## Crystals that contain calcium and their minimum direct gaps

Here we collect the minimum direct gaps of 10 crystals that contain calcium. The values come from calculations with HSE03, run in the unnamed code. The geometries come from an earlier relaxation with PBEsol. The mean atomic mass is not a calculated result. It follows from the formula.

<table>
<tr><th>crystal</th><th>structure</th><th>mean atomic mass (u)</th><th>minimum direct gap (eV)</th></tr>
<tr><td>BaCa2F6</td><td>P-3m1</td><td>36.8</td><td>8.874</td></tr>
<tr><td>SrCa2F6</td><td>P-3m1</td><td>31.3</td><td>9.184</td></tr>
<tr><td>BaCaZr2O6</td><td>P4/mmm</td><td>45.6</td><td>4.937</td></tr>
<tr><td>CaZrTiPbO6</td><td>Pmm2</td><td>48.2</td><td>4.391</td></tr>
<tr><td>CaMgZnO3</td><td>P3m1</td><td>29.6</td><td>3.312</td></tr>
<tr><td>SrCaTi2O6</td><td>P4/mmm</td><td>31.9</td><td>3.427</td></tr>
<tr><td>Ca2TiSnO6</td><td>P4/mmm</td><td>34.3</td><td>3.839</td></tr>
<tr><td>BaCaHf2O6</td><td>P4/mmm</td><td>63.0</td><td>5.284</td></tr>
<tr><td>Ca2GeO4</td><td>P2_1/c</td><td>31.0</td><td>5.537</td></tr>
<tr><td>Ca3MgO4</td><td>P4/mmm</td><td>26.1</td><td>5.285</td></tr>
</table>

Of all crystals here, SrCa2F6 has the largest minimum direct gap, with 9.184 eV. At the other end is CaMgZnO3, with 3.312 eV. Knowing the mean atomic mass of a crystal here says little about its minimum direct gap. The mean minimum direct gap is 3.886 eV for the 3 crystals that contain titanium. It is 6.059 eV for the remaining ones. SrCa2F6 and Ca2GeO4 have nearly the same mean atomic mass, 31.3 u and 31.0 u. Their minimum direct gap differs clearly: 9.184 eV against 5.537 eV.